### Elastic constant C44 and mean nearest-neighbour distance of crystals that contain tin

The table lists the elastic constant C44 and mean nearest-neighbour distance of 10 crystals that contain tin, calculated with MACE-MPA-0+D3(BJ) in MACE. We obtain the mean atomic mass from the formula, not from the calculations.

```json
[
  {"crystal": "ZnSnTe2", "structure": "R3m", "mean atomic mass (u)": 109.8, "C44 (GPa)": 9.5, "mean nearest-neighbour distance (Å)": 2.69},
  {"crystal": "CaSn3Se4", "structure": "Pm-3m", "mean atomic mass (u)": 89.0, "C44 (GPa)": 10.2, "mean nearest-neighbour distance (Å)": 2.98},
  {"crystal": "CaSn3Se3S", "structure": "Pm-3m", "mean atomic mass (u)": 83.1, "C44 (GPa)": 10.9, "mean nearest-neighbour distance (Å)": 2.96},
  {"crystal": "Sn4TeS7", "structure": "P3m1", "mean atomic mass (u)": 68.9, "C44 (GPa)": 12.3, "mean nearest-neighbour distance (Å)": 2.60},
  {"crystal": "Ba3SnO5", "structure": "I4/mcm", "mean atomic mass (u)": 67.9, "C44 (GPa)": 37.8, "mean nearest-neighbour distance (Å)": 2.31},
  {"crystal": "SnC", "structure": "zinc blende", "mean atomic mass (u)": 65.4, "C44 (GPa)": 77.4, "mean nearest-neighbour distance (Å)": 2.17},
  {"crystal": "Sr2SnPbO6", "structure": "Fm-3m", "mean atomic mass (u)": 59.7, "C44 (GPa)": 52.8, "mean nearest-neighbour distance (Å)": 2.23},
  {"crystal": "KLaSn2O6", "structure": "P4/mmm", "mean atomic mass (u)": 51.1, "C44 (GPa)": 74.6, "mean nearest-neighbour distance (Å)": 2.19},
  {"crystal": "ZnCdSn2O6", "structure": "R3", "mean atomic mass (u)": 51.1, "C44 (GPa)": 25.4, "mean nearest-neighbour distance (Å)": 2.08},
  {"crystal": "MgTiCdSnO6", "structure": "R3", "mean atomic mass (u)": 39.9, "C44 (GPa)": 51.1, "mean nearest-neighbour distance (Å)": 2.01}
]
```

Of all entries, SnC reaches the highest elastic constant C44 (77.4 GPa), while ZnSnTe2 stays at the lowest (9.5 GPa). Crystals with a higher mean atomic mass mostly have a lower elastic constant C44. SnC and MgTiCdSnO6 go against this tendency: SnC has the higher mean atomic mass (65.4 u against 39.9 u), yet its elastic constant C44 is higher (77.4 GPa against 51.1 GPa). Crystals that contain oxygen (5 of them) reach a mean elastic constant C44 of 48.3 GPa, against 24.1 GPa for the rest.